### Change in volume per atom, substitution energy and density of states near the Fermi level of point defects in crystals that contain lithium

Each row is one of 8 point defects in crystals that contain lithium, with its calculated change in volume per atom, substitution energy and density of states near the Fermi level. The method was PBEsol, and the program was Quantum ESPRESSO.

<table>
<tr><th>crystal</th><th>crystal structure</th><th>defect</th><th>change in volume (%)</th><th>substitution energy (eV)</th><th>DOS within 0.4 eV of the Fermi level (states/eV per atom)</th></tr>
<tr><td>LiInO</td><td>P4/mmm</td><td>F-doped, cell of 24 atoms</td><td>1.345</td><td>-1.887</td><td>0.137</td></tr>
<tr><td>LiHg</td><td>CsCl type</td><td>Pb-doped, cell of 32 atoms</td><td>1.666</td><td>0.287</td><td>0.304</td></tr>
<tr><td>LiPd2Ge</td><td>Heusler</td><td>Au-doped, cell of 32 atoms</td><td>0.965</td><td>0.736</td><td>0.442</td></tr>
<tr><td>Li3Zr2Ir3B</td><td>R3m</td><td>C-doped, cell of 36 atoms</td><td>-0.515</td><td>0.896</td><td>0.476</td></tr>
<tr><td>Li</td><td>bcc</td><td>Zr-doped, cell of 54 atoms</td><td>-1.131</td><td>1.985</td><td>0.537</td></tr>
<tr><td>LiFeO2</td><td>I4_1/amd</td><td>Zn-doped, cell of 32 atoms</td><td>0.627</td><td>-0.376</td><td>0.571</td></tr>
<tr><td>Ba3LiN</td><td>P6_3/mmc</td><td>In-doped, cell of 30 atoms</td><td>-2.661</td><td>-0.910</td><td>0.786</td></tr>
<tr><td>CaLi2</td><td>cubic Laves</td><td>La-doped, cell of 24 atoms</td><td>-0.909</td><td>0.646</td><td>0.818</td></tr>
</table>

Where the density of states near the Fermi level is higher, the change in volume per atom is mostly smaller. Pb-doped LiHg and F-doped LiInO go against this. Pb-doped LiHg has the higher density of states near the Fermi level (0.304 states/eV per atom against 0.137 states/eV per atom) but the larger change in volume per atom (1.666 % against 1.345 %). The change in volume per atom of Pb-doped LiHg is the largest here, at 1.666 %. That of In-doped Ba3LiN is the smallest, at -2.661 %.

These defect energies assume no charge and exchange of atoms with the pure elements.